## Table of minimum direct gap, ionisation energy and electron affinity for films that contain nitrogen

The table below lists the minimum direct gap, ionisation energy and electron affinity of 14 films that contain nitrogen, which I calculated with PBE0@PBE in GPAW. The crystal structures had been relaxed with PBEsol before these calculations.

```
crystal         crystal structure                     film  minimum direct gap (eV)  ionisation energy (eV)  electron affinity (eV)
AlBN2(100)                 Pmn2_1                    9.9 Å                     4.78                     6.4                    1.57
Si3N4(0001)                P6_3/m                    5.8 Å                     4.46                     7.5                    3.00
TaNO(001)                  P2_1/c                    7.7 Å                     3.85                     8.0                    4.20
AlGa2N3(10-10)                  –   8 Å, Al at the surface                     3.80                     6.7                    2.97
GaN(110)              zinc blende                    7.9 Å                     3.53                     7.0                    3.55
Ga3AlN4(11-20)               P3m1                    4.7 Å                     3.43                     6.8                    3.33
Al3In2N5(001)                   –  10 Å, In at the surface                     3.13                     3.1                    1.18
YAlN2(11-20)                 P3m1                    5.2 Å                     3.12                     4.9                    1.79
Al2GaP2N(100)                Imm2                    3.6 Å                     2.88                     6.3                    3.43
GaInN2(010)                    Cm                    6.7 Å                     2.54                     6.6                    4.07
Ba3GaN3(0001)              P6_3/m                   11.4 Å                     2.32                     3.9                    1.67
Al5InN6(010)                 C2/m                   13.3 Å                     2.14                     5.6                    3.46
YIn2N3(010)                  Immm                    9.6 Å                     1.96                     5.0                    3.02
YN(001)                         –   15 Å, Y at the surface                     1.85                     4.3                    2.44
```

- Looking at the electron affinities and ionisation energies together, a larger electron affinity is mostly accompanied by a higher ionisation energy.
- For GaInN2(010) and Si3N4(0001), the trend is reversed: GaInN2(010) has the larger electron affinity of the two (4.07 eV and 3.00 eV), but the ionisation energy of GaInN2(010) (6.6 eV) is lower than that of Si3N4(0001) (7.5 eV).
- The electron affinity of Si3N4(0001) (3.00 eV) is close to that of YIn2N3(010) (3.02 eV), whereas the ionisation energy is 7.5 eV for Si3N4(0001) and 5.0 eV for YIn2N3(010).
- Of the crystals in the table, TaNO(001) has the largest electron affinity (4.20 eV) and Al3In2N5(001) the smallest (1.18 eV).